Table of mean nearest-neighbour distance and formation energy for crystals that contain titanium

The table lists the calculated mean nearest-neighbour distance and formation energy of 11 crystals that contain titanium, obtained with PBEsol in VASP. Mean atomic masses are obtained from the formulas alone and are not results of the calculations.

```json
[
  {"crystal": "TiNbCo4", "structure": "R-3m", "mean atomic mass (u)": 62.8, "mean nearest-neighbour distance (Å)": 2.43, "formation energy (eV/atom)": -0.2778},
  {"crystal": "Sc2TiB6", "structure": "R-3m", "mean atomic mass (u)": 22.5, "mean nearest-neighbour distance (Å)": 1.99, "formation energy (eV/atom)": -0.9485},
  {"crystal": "HfTiRuN3", "structure": "P3m1", "mean atomic mass (u)": 61.6, "mean nearest-neighbour distance (Å)": 2.14, "formation energy (eV/atom)": -1.1619},
  {"crystal": "EuTiO3", "structure": "cubic perovskite", "mean atomic mass (u)": 49.6, "mean nearest-neighbour distance (Å)": 2.10, "formation energy (eV/atom)": -3.2966},
  {"crystal": "Ti2TaNbB8", "structure": "Pmmm", "mean atomic mass (u)": 38.0, "mean nearest-neighbour distance (Å)": 1.97, "formation energy (eV/atom)": -0.9597},
  {"crystal": "Ti6TaNbSi8", "structure": "Pmm2", "mean atomic mass (u)": 49.1, "mean nearest-neighbour distance (Å)": 2.59, "formation energy (eV/atom)": -0.5562},
  {"crystal": "Ti4Al3C6", "structure": "P6_3/mmc", "mean atomic mass (u)": 26.5, "mean nearest-neighbour distance (Å)": 2.06, "formation energy (eV/atom)": -0.5632},
  {"crystal": "TiVSi4", "structure": "Amm2", "mean atomic mass (u)": 35.2, "mean nearest-neighbour distance (Å)": 2.47, "formation energy (eV/atom)": -0.5238},
  {"crystal": "Ti5Al2C3", "structure": "R-3m", "mean atomic mass (u)": 32.9, "mean nearest-neighbour distance (Å)": 2.24, "formation energy (eV/atom)": -0.8092},
  {"crystal": "TiTaMo2", "structure": "Imm2", "mean atomic mass (u)": 105.2, "mean nearest-neighbour distance (Å)": 2.69, "formation energy (eV/atom)": -0.1573},
  {"crystal": "Ba3HfTi2O9", "structure": "Cm", "mean atomic mass (u)": 55.3, "mean nearest-neighbour distance (Å)": 2.14, "formation energy (eV/atom)": -3.3053}
]
```

Where the formation energy is higher, the mean nearest-neighbour distance is mostly larger as well. One exception is Sc2TiB6, whose formation energy (-0.9485 eV/atom) is higher than that of Ba3HfTi2O9 (-3.3053 eV/atom) while its mean nearest-neighbour distance (1.99 Å) is smaller than that of Ba3HfTi2O9 (2.14 Å).

Not all of these crystals are necessarily accessible in practice. Some exist only on paper, and the calculations do not settle this.